# Films with (110) faces compared by surface energy, ionisation energy, mean nearest-neighbour distance and electron affinity

For 11 films with (110) faces, the table gives the surface energy, ionisation energy, mean nearest-neighbour distance and electron affinity that PBE calculations in SIESTA 5.4.2 yield.

```
crystal       crystal structure    film  surface energy (J/m²)  ionisation energy (eV)  mean nearest-neighbour distance (Å)  electron affinity (eV)
InBi(110)           zinc blende   9.7 Å                   0.28                     4.0                                 2.96                    3.74
NaBr(110)             rock salt   4.3 Å                   0.27                     6.0                                 2.82                    1.75
Na2S(110)          antifluorite  11.6 Å                   0.44                     4.2                                 2.80                    1.99
Ga2BiSb(110)              I-42d   6.7 Å                   0.42                     4.2                                 2.73                    4.17
ZnTe(110)           zinc blende  19.7 Å                   0.28                     5.2                                 2.69                    3.81
AlCuTe2(110)              I-42d   6.5 Å                   0.31                     5.1                                 2.61                    4.75
InP(110)            zinc blende   6.3 Å                   0.65                     5.1                                 2.58                    4.32
GaCuSe2(110)              I-42d   6.0 Å                   0.35                     5.3                                 2.42                    4.45
AlP(110)            zinc blende   3.9 Å                   0.77                     5.8                                 2.32                    3.55
TiC(110)            zinc blende  14.9 Å                   1.99                     3.1                                 2.02                    2.97
AlN(110)              rock salt   5.7 Å                   3.17                     4.5                                 1.92                    3.81
```

Of all entries, AlN(110) has the highest surface energy, at 3.17 J/m², and NaBr(110) the lowest surface energy, at 0.27 J/m². When we move to crystals whose mean nearest-neighbour distance is larger, the surface energy mostly becomes lower. Compare Na2S(110) with AlCuTe2(110): the mean nearest-neighbour distance is 2.80 Å for Na2S(110) and 2.61 Å for AlCuTe2(110), while the surface energy is 0.44 J/m² and 0.31 J/m². So the crystal with the larger mean nearest-neighbour distance here has the higher surface energy. The mean surface energy is 1.42 J/m² among the 3 crystals that contain aluminium, compared with 0.58 J/m² among the others.